### Crystals that contain oxygen and their calculated formation energy and density of states near the Fermi level

For 7 crystals that contain oxygen, the table gives the formation energy and density of states near the Fermi level as obtained from MS2 calculations carried out with VASP.

| crystal | structure | formation energy (eV/atom) | DOS within 0.2 eV of the Fermi level (states/eV per atom) |
|---|---|---|---|
| AlInO3 | cubic perovskite | -2.06 | 0.20 |
| TaWO4 | I-4m2 | -2.25 | 0.22 |
| VWO4 | I-4m2 | -2.16 | 0.34 |
| BaMoO3 | cubic perovskite | -2.55 | 0.38 |
| AlGaO3 | cubic perovskite | -1.71 | 0.40 |
| Y3InO | Pm-3m | -1.55 | 0.59 |
| Y3ScO | Pm-3m | -1.18 | 1.29 |

The highest formation energy in the table belongs to Y3ScO (-1.18 eV/atom), the lowest to BaMoO3 (-2.55 eV/atom). There is a general tendency in the table for the formation energy to be higher when the density of states near the Fermi level is higher. An exception is found in BaMoO3 and AlInO3, where the crystal with the higher density of states near the Fermi level, BaMoO3 (0.38 states/eV per atom against 0.20 states/eV per atom), has the lower formation energy, -2.55 eV/atom against -2.06 eV/atom.